# Computed density of states near the Fermi level and maximum atomic spin moment across films with (001) faces

The table below lists the calculated density of states near the Fermi level and maximum atomic spin moment of 11 films with (001) faces. All values were obtained with LDA in FLEUR. Structural relaxation had been done separately, with PBE, prior to the calculations reported here.

```
crystal        crystal structure                     film  DOS within 0.2 eV of the Fermi level (states/eV per atom)  max. spin moment of an atom (μB)
Fe2Ag3(001)                    –  10 Å, Fe at the surface                                                      1.340                              3.06
Fe2CoNi(001)                Cmcm                    4.1 Å                                                      1.004                              2.80
Fe(001)                      fcc                    3.5 Å                                                      1.050                              2.63
Ti2Fe(001)                     –  12 Å, Fe at the surface                                                      1.877                              2.23
MnGaGe(001)               P4/nmm                   17.6 Å                                                      0.645                              2.12
Co2Pd3(001)                    –  10 Å, Co at the surface                                                      1.452                              2.05
Cr3SbP2(001)                   –   9 Å, Sb at the surface                                                      0.952                              1.47
Cr5Co2(001)                    –  10 Å, Co at the surface                                                      1.148                              0.93
Ni(001)                      fcc                   10.5 Å                                                      1.812                              0.73
Ti3Al2Cu(001)               P2/m                   20.4 Å                                                      1.192                              0.00
InNi2(001)                     –   7 Å, Ni at the surface                                                      1.188                              0.00
```

The density of states near the Fermi level does not follow the maximum atomic spin moment in any evident way for this set of crystals. If the table is split into the 4 crystals that contain iron and the remainder, the mean maximum atomic spin moment is 2.68 μB in the first group and 1.04 μB in the second.